## Crystals that contain zirconium: formation energy, maximum zone-centre phonon frequency without LO shift and density

Below are the formation energy, maximum zone-centre phonon frequency without LO shift and density of 12 crystals that contain zirconium. They come from PET-OMat-S calculations in UPET 0.3.1.

| crystal | structure | formation energy (eV/atom) | max. phonon at Γ, no LO shift (cm⁻¹) | density (g/cm³) |
|---|---|---|---|---|
| ZrC | zinc blende | -0.299 | 511.40 | 5.190 |
| ZrC | P6_3mc | -0.398 | 541.10 | 5.570 |
| ZrTi2N3 | Immm | -1.747 | 551.09 | 6.007 |
| ZrV2C | Cmcm | -0.332 | 501.94 | 6.580 |
| Zr2Ga6C | Fm-3m | 0.110 | 237.68 | 6.803 |
| ZrTaSi2 | P4/mmm | -0.379 | 404.54 | 7.480 |
| Zr2VRu3Si3 | Amm2 | -0.774 | 417.50 | 7.500 |
| ZrNb2 | cubic Laves | 0.042 | 282.83 | 7.527 |
| ZrHfNb4N6 | C2/m | -1.256 | 609.01 | 8.823 |
| ZrTa3Si4 | Pmm2 | -0.311 | 392.80 | 9.287 |
| ZrWMoN3 | Imm2 | -0.536 | 810.04 | 9.974 |
| ZrInNiAu | P4mm | -0.348 | 202.91 | 10.241 |

The highest formation energy in the table belongs to Zr2Ga6C (0.110 eV/atom). The lowest formation energy belongs to ZrTi2N3 (-1.747 eV/atom). The formation energy largely runs against the maximum zone-centre phonon frequency without LO shift. Crystals with a higher maximum zone-centre phonon frequency without LO shift mostly show a lower formation energy. ZrC (zinc blende) and ZrTaSi2 go against this trend. The maximum zone-centre phonon frequency without LO shift of ZrC (zinc blende) is higher (511.40 cm⁻¹ against 404.54 cm⁻¹). Yet its formation energy is higher: -0.299 eV/atom against -0.379 eV/atom. With similar maximum zone-centre phonon frequencies without LO shift of 541.10 cm⁻¹ and 551.09 cm⁻¹, ZrC (P6_3mc) and ZrTi2N3 still differ in formation energy, at -0.398 eV/atom and -1.747 eV/atom. For the 3 crystals that contain nitrogen, the formation energy averages -1.180 eV/atom. The remaining crystals average -0.299 eV/atom.